**Exercise: band gaps of crystals that contain caesium**

The band gaps of 6 crystals that contain caesium are given below. These values come from calculations with vdW-DF-cx in SIESTA. All crystal structures had been optimized with r2SCAN before the calculations. The calculations do not produce the mean atomic mass. That value is fixed by the composition of each crystal.

```
crystal    structure  mean atomic mass (u)  band gap (eV)
CsPbBr3         Pnma                   116          2.867
CsLaTi2O6     P4/mmm                    46          1.621
CsLaPb2O6     P4/mmm                    78          0.000
CsLaSi2O6     P4/mmm                    42          1.346
CsHgMoS4       F-43m                    80          0.000
CsLaGe2O6     P4/mmm                    51          0.000
```

Plotting the band gap against the mean atomic mass would give a scattered picture. In this table the two show no clear connection.